Electron affinity, ionisation energy and band gap across sheets that contain tellurium

The following table collects calculated values of the electron affinity, ionisation energy and band gap for 8 sheets that contain tellurium. Each value was obtained with PBEsol+D3, as implemented in SIESTA 5.4.2. Each crystal structure had first been relaxed using PBE+D3(BJ).

```json
[
  {"crystal": "As2Te3", "form": "3 layers", "electron affinity (eV)": 4.241, "ionisation energy (eV)": 4.78, "band gap (eV)": 0.536},
  {"crystal": "BiSbTe3", "form": "2 layers", "electron affinity (eV)": 4.358, "ionisation energy (eV)": 4.83, "band gap (eV)": 0.476},
  {"crystal": "In2Te5", "form": "2 layers", "electron affinity (eV)": 4.021, "ionisation energy (eV)": 4.88, "band gap (eV)": 0.854},
  {"crystal": "BiSb3Te4Se2", "form": "2 layers", "electron affinity (eV)": 4.458, "ionisation energy (eV)": 4.88, "band gap (eV)": 0.424},
  {"crystal": "BiSb3Te6", "form": "single layer", "electron affinity (eV)": 4.217, "ionisation energy (eV)": 5.05, "band gap (eV)": 0.829},
  {"crystal": "Bi2Sb2Te3Se3", "form": "2 layers", "electron affinity (eV)": 4.685, "ionisation energy (eV)": 5.06, "band gap (eV)": 0.372},
  {"crystal": "GaTe", "form": "single layer", "electron affinity (eV)": 3.701, "ionisation energy (eV)": 5.30, "band gap (eV)": 1.597},
  {"crystal": "BiSbTeSe2", "form": "3 layers", "electron affinity (eV)": 4.895, "ionisation energy (eV)": 5.34, "band gap (eV)": 0.441}
]
```

The band gap ranges from 0.372 eV for Bi2Sb2Te3Se3 to 1.597 eV for GaTe. A larger band gap usually goes together with a smaller electron affinity in this table. BiSbTeSe2 and BiSb3Te4Se2 run against this tendency. BiSbTeSe2 has the larger band gap (0.441 eV against 0.424 eV), yet its electron affinity is larger (4.895 eV against 4.458 eV). A mean band gap of 0.508 eV is found for the 5 crystals that contain antimony. The rest of the table gives a mean of 0.996 eV.